## Defect formation energy, density of states near the Fermi level and outward shift of the neighbours of point defects in crystals that contain platinum

The defect formation energy, density of states near the Fermi level and outward shift of the neighbours shown for these 11 point defects in crystals that contain platinum are calculated values, obtained with PBE in the unnamed plane-wave code.

```
crystal,crystal structure,defect,defect formation energy (eV),DOS within 0.4 eV of the Fermi level (states/eV per atom),mean outward shift of neighbours (Å)
HfPtBi,I4mm,"Hf-on-Bi antisite, cell of 27 atoms",-0.4,0.6,-0.090
Al3Pt2,P-3m1,"Pt vacancy, cell of 44 atoms",0.6,0.2,-0.022
TiPt8,I4/mmm,"Pt vacancy (next to 10 Pt and 2 Ti), cell of 26 atoms",1.0,0.8,-0.061
Pt8Si5Ge3,Pm,"Si vacancy (site 1 of 4), cell of 31 atoms",1.1,0.3,-0.001
Ni3Pt5Si6Ge2,Pm,"Si vacancy (site 6 of 6), cell of 31 atoms",1.1,0.3,0.022
Y2ZnPt,P4/mmm,"Zn vacancy, cell of 31 atoms",1.2,0.7,-0.007
Fe3CoNi3Pt5,P2/m,"Ni vacancy (next to 1 Co, 4 Fe and 7 Pt), cell of 23 atoms",1.5,0.9,-0.015
CoPt3Si4,Pm,"Si vacancy (next to 1 Co and 5 Pt), cell of 31 atoms",1.7,0.3,0.038
Co2Ni3PtSi6,Pm,"Ni vacancy (site 2 of 3), cell of 23 atoms",1.8,0.3,-0.035
Pt4SiGe,Cmmm,"Ge vacancy, cell of 23 atoms",2.1,0.3,-0.085
NiPtSi2,Pmn2_1,"Si-on-Pt antisite, cell of 32 atoms",3.0,0.4,-0.006
```

The Hf-on-Bi antisite in HfPtBi has the lowest defect formation energy in the set, -0.4 eV, while that of the Si-on-Pt antisite in NiPtSi2 is the highest, at 3.0 eV. As far as this table goes, defect formation energy and outward shift of the neighbours appear unrelated. The 6 crystals that contain silicon have a mean defect formation energy of 1.8 eV, against 0.8 eV for the rest. Each defect is neutral, and any atom added or removed is taken from or given to the pure element.